## Extinction coefficient at 589 nm and lattice parameter a of crystals of space group I-42d that contain sulfur

Using PBEsol in VASP, we calculated the extinction coefficient at 589 nm and lattice parameter a of 6 crystals of space group I-42d that contain sulfur, and the results are listed below. Unlike the other columns, the mean atomic mass comes straight from the formula rather than from the calculations.

```json
[
  {"crystal": "CuBS2", "extinction coefficient at 589 nm": 0.01, "a (Å)": 4.95, "mean atomic mass (u)": 34.62},
  {"crystal": "AlCuS2", "extinction coefficient at 589 nm": 0.09, "a (Å)": 5.26, "mean atomic mass (u)": 38.66},
  {"crystal": "ScCuS2", "extinction coefficient at 589 nm": 0.90, "a (Å)": 5.37, "mean atomic mass (u)": 43.16},
  {"crystal": "CuInS2", "extinction coefficient at 589 nm": 1.07, "a (Å)": 5.48, "mean atomic mass (u)": 60.62},
  {"crystal": "ScAgS2", "extinction coefficient at 589 nm": 0.05, "a (Å)": 5.65, "mean atomic mass (u)": 54.24},
  {"crystal": "AgGaS2", "extinction coefficient at 589 nm": 0.28, "a (Å)": 5.65, "mean atomic mass (u)": 60.43}
]
```

A higher mean atomic mass mostly comes with a higher extinction coefficient at 589 nm in this table, though not in every case. Exceptions exist. Take ScAgS2: its mean atomic mass, 54.24 u, is higher than that of AlCuS2, 38.66 u. Yet its extinction coefficient at 589 nm, 0.05, is lower than that of AlCuS2, 0.09.